Computed shear modulus, longitudinal speed of sound and Poisson's ratio of crystals that contain antimony

The shear modulus, longitudinal speed of sound and Poisson's ratio shown here for 10 crystals that contain antimony come from PET-OMat-S calculations run in UPET 0.3.1.

\begin{tabular}{lrrr}
\hline
crystal & shear modulus (GPa) & longitudinal speed of sound (km/s) & Poisson's ratio \\
\hline
B8SbAsP6 (Amm2) & 130 & 9.0 & 0.14 \\
Al5Sb3AsP (Cm) & 33 & 5.2 & 0.26 \\
Li3Sb (P4/mmm) & 19 & 4.3 & 0.26 \\
GaIn4Sb2As3 (Cm) & 24 & 3.8 & 0.27 \\
AlGaIn2BSb5 (C2) & 25 & 3.9 & 0.28 \\
In2SbAs (Pmn2\_1) & 22 & 3.7 & 0.28 \\
Si3Sb4 (P31c) & 14 & 3.5 & 0.32 \\
In2Ni6BiSb (Pmm2) & 43 & 4.3 & 0.34 \\
GaInSbN (P3m1) & 18 & 3.8 & 0.37 \\
Ni2SbBr (P-4m2) & 13 & 3.3 & 0.39 \\
\hline
\end{tabular}

Poisson's ratio ranges from 0.14 for B8SbAsP6 to 0.39 for Ni2SbBr. Crystals with a higher longitudinal speed of sound mostly have a lower Poisson's ratio. Not every pair follows this. For In2Ni6BiSb, the longitudinal speed of sound is higher than for GaIn4Sb2As3 (4.3 km/s against 3.8 km/s), but the Poisson's ratio is higher (0.34 against 0.27). GaInSbN and Si3Sb4 also run against the trend. With 3.8 km/s against 3.5 km/s, GaInSbN has the higher longitudinal speed of sound, but its Poisson's ratio of 0.37 is higher than the 0.32 found for Si3Sb4. Averaged over the 4 crystals that contain arsenic, the Poisson's ratio is 0.24. For the rest it is 0.33.